Poisson's ratio, elastic constant C13, minimum optical phonon frequency and volume per atom of crystals that contain zinc: calculated values

For 9 crystals that contain zinc, the Poisson's ratio, elastic constant C13, minimum optical phonon frequency and volume per atom were calculated with SevenNet-l3i5 using SevenNet, and the values are given below.

| crystal | Poisson's ratio | C13 (GPa) | min. optical phonon at Γ (cm⁻¹) | volume per atom (Å³) |
|---|---|---|---|---|
| ZnAlFe2Co4 (P4/nmm) | 0.368 | 161.98 | 86.3 | 11.76 |
| Zn2Fe3Co3C2 (P4mm) | 0.374 | 139.48 | 47.1 | 10.63 |
| Sc2Zn3O6 (R3m) | 0.341 | 82.63 | 63.3 | 12.59 |
| MgZnSi2O6 (R3) | 0.288 | 74.03 | 152.2 | 9.19 |
| Ca4ZnO5 (R-3m) | 0.338 | 64.59 | 58.9 | 13.28 |
| Zn3Cd2Se2S3 (R3m) | 0.354 | 38.90 | 26.9 | 23.96 |
| LaZn2B (P6_222) | 0.448 | 37.57 | −30.3 | 18.44 |
| SrZnAlSi2 (P3m1) | 0.332 | 34.36 | 73.2 | 22.79 |
| ZnHgTeSe (P3m1) | 0.340 | 24.95 | 29.0 | 30.07 |

Of all entries, ZnHgTeSe has the largest volume per atom, at 30.07 Å³, while MgZnSi2O6 has the smallest, at 9.19 Å³. A tendency is seen for the elastic constant C13 to fall as the volume per atom rises: a larger volume per atom mostly goes with a lower elastic constant C13. An exception is found in ZnAlFe2Co4 and MgZnSi2O6: the volume per atom of ZnAlFe2Co4 is larger (11.76 Å³ against 9.19 Å³), yet its elastic constant C13 is higher (161.98 GPa against 74.03 GPa). The mean volume per atom is 11.69 Å³ for the 3 crystals that contain oxygen and 19.61 Å³ for all others. Negative values in the phonon table denote imaginary frequencies, which indicate that the structure is not stable in this form.